# Table of work function and density of states near the Fermi level: films with (001) faces

This table holds work function and density of states near the Fermi level of 7 films with (001) faces, all worked out by calculation in VASP with PW91. Before these calculations, each structure was relaxed using PBEsol.

| crystal | crystal structure | film | work function (eV) | DOS within 0.2 eV of the Fermi level (states/eV per atom) |
|---|---|---|---|---|
| NiSi(001) | – | 8 Å, Ni at the surface | 4.44 | 0.436 |
| W3Mo2(001) | C2/m | 10.0 Å | 3.88 | 0.711 |
| TiNbCu2(001) | P2/m | 8.8 Å | 4.46 | 1.169 |
| Ni2PdSi3(001) | – | 8 Å, Pd at the surface | 4.64 | 0.414 |
| ScSe(001) | rock salt | 21.6 Å | 3.17 | 0.577 |
| WGe2(001) | I4/mmm | 4.1 Å | 4.55 | 1.253 |
| WSi2(001) | I4/mmm | 7.8 Å | 4.55 | 0.571 |

There is no clear relation between the density of states near the Fermi level and the work function in this table.